The following maximum zone-centre phonon frequency without LO shift, formation energy, mean nearest-neighbour distance and minimum optical phonon frequency of 6 crystals of space group R3m were calculated with VASP at the r2SCAN level.

\begin{tabular}{lrrrr}
\hline
crystal & max. phonon at Γ, no LO shift (cm⁻¹) & formation energy (eV/atom) & mean nearest-neighbour distance (Å) & min. optical phonon at Γ (cm⁻¹) \\
\hline
BiAs & 166.91 & -0.0339 & 2.817 & 118.8 \\
GeTe & 156.83 & -0.0333 & 2.815 & 105.9 \\
MnCdS2 & 305.15 & -0.9291 & 2.455 & 65.0 \\
BaSrZr2O6 & 828.47 & -3.6216 & 2.243 & -136.6 \\
Al3B2As3P2 & 743.33 & -0.2642 & 2.197 & 61.8 \\
AlGaB2N4 & 1161.87 & -0.8832 & 1.663 & 139.6 \\
\hline
\end{tabular}

Crystals with a higher maximum zone-centre phonon frequency without LO shift mostly have a lower formation energy, though not without exception. Al3B2As3P2 and MnCdS2 go against this tendency: Al3B2As3P2 has the higher maximum zone-centre phonon frequency without LO shift (743.33 cm⁻¹ against 305.15 cm⁻¹), yet its formation energy is higher (−0.2642 eV/atom against −0.9291 eV/atom). Among these crystals, the highest formation energy belongs to GeTe and the lowest formation energy to BaSrZr2O6. Phonon frequencies below zero in this table are imaginary frequencies. Their presence means the structure is not stable in this form.